Here we give the outward shift of the neighbours, density of states near the Fermi level, defect formation energy and maximum shift of a host atom of 15 point defects in crystals that contain selenium. The values come from PBEsol calculations in VASP 6.6.1.

```
crystal      crystal structure                                                       defect  mean outward shift of neighbours (Å)  DOS within 0.4 eV of the Fermi level (states/eV per atom)  defect formation energy (eV)  max. shift of a host atom (Å)
Ta4GaSe8                 F-43m                   Se vacancy (3-fold site), cell of 25 atoms                                 -0.16                                                       0.36                           3.4                           0.17
Li2Mg3As2Se             P4/mmm                   Mg vacancy (6-fold site), cell of 31 atoms                                  0.14                                                       0.36                           2.6                           0.30
PdSe2                     Pa-3                          Se-on-Pd antisite, cell of 24 atoms                                  0.15                                                       0.54                           2.5                           0.15
Pd2TeSe3                    Pc  Se-on-Pd antisite (next to 4 Se and 2 Te), cell of 24 atoms                                  0.14                                                       0.54                           2.1                           0.47
Mn2FeSe2S                 P3m1         Se vacancy (next to 3 Fe and 3 Mn), cell of 23 atoms                                  0.07                                                       0.80                           2.1                           0.50
PdSbSe                   P2_13                                 Sb vacancy, cell of 23 atoms                                  0.01                                                       0.46                           2.0                           0.10
PtTeSe                  P2_1/m                                 Se vacancy, cell of 23 atoms                                  0.05                                                       0.38                           1.8                           0.10
ScSe                 NiAs type                                 Se vacancy, cell of 35 atoms                                 -0.02                                                       0.72                           1.1                           0.03
NiSe2                     Pa-3                                 Ni vacancy, cell of 23 atoms                                  0.02                                                       0.60                           1.1                           0.08
NiCuSe2                   P3m1            Se-on-Cu antisite (site 1 of 3), cell of 36 atoms                                  0.13                                                       0.53                           0.9                           0.38
PdSe                 NiAs type                          Se-on-Pd antisite, cell of 36 atoms                                  0.06                                                       0.53                           0.9                           0.10
GeSb2Te2Se2               R-3m                          Ge-on-Se antisite, cell of 28 atoms                                 -0.07                                                       0.38                           0.9                           0.14
Pt3Se4S2                  C2/m                           Pt-on-S antisite, cell of 27 atoms                                 -0.02                                                       0.23                           0.6                           0.26
NiTeSe                    P3m1                          Se-on-Te antisite, cell of 27 atoms                                 -0.05                                                       0.48                           0.0                           0.06
MgPbSeC                    R3m                           Se-on-C antisite, cell of 28 atoms                                  0.33                                                       0.23                          -5.3                           0.40
```

In this table, the density of states near the Fermi level and the defect formation energy show no clear relation. These are neutral defects. The energies are given for atoms exchanged with the pure elements.